For 17 crystals of four elements, the density of states near the Fermi level and density were calculated with PBE in VASP 6.6.1 and are given in the table.

```
crystal	DOS within 0.2 eV of the Fermi level (states/eV per atom)	density (g/cm³)
CaMgCuS3 (P-6)	0.524	2.951
NaGaCuS3 (Imm2)	0.439	3.731
Li4Mg2SnPb (R-3m)	0.231	4.352
Al2GaInSe6 (P-3m1)	0.420	4.715
SrLiNb2O6 (Cmmm)	0.187	4.938
Sr2ZrAs4C (C2/m)	0.509	5.523
Sr2CuWSe6 (Fm-3m)	0.634	5.884
HfAlSiC (R3m)	0.401	7.079
Al4NiRhRu2 (R-3m)	0.194	7.453
Al4Co2WMo (Pmm2)	0.795	7.531
TaV4CN4 (P3m1)	0.427	8.107
HfNbAlC (P-3m1)	0.319	8.229
HfTaMo2Si4 (Pmmm)	0.575	8.867
AlNiPdBi (Pmn2_1)	0.507	9.503
ScZn2AuPd4 (R-3m)	0.470	10.412
PdIrRu2Si2 (P-6m2)	0.923	11.205
HfTa2NbC4 (Cmmm)	0.316	12.285
```

In this set, the density does not follow the density of states near the Fermi level in any clear way. Among these crystals, the density is highest for HfTa2NbC4 (12.285 g/cm³) and lowest for CaMgCuS3 (2.951 g/cm³). For the 3 crystals that contain palladium, the mean density is 10.373 g/cm³, against 6.546 g/cm³ for the rest. The density of states near the Fermi level is almost equal for HfNbAlC and HfTa2NbC4, at 0.319 states/eV per atom and 0.316 states/eV per atom. Their densities differ clearly, at 8.229 g/cm³ and 12.285 g/cm³.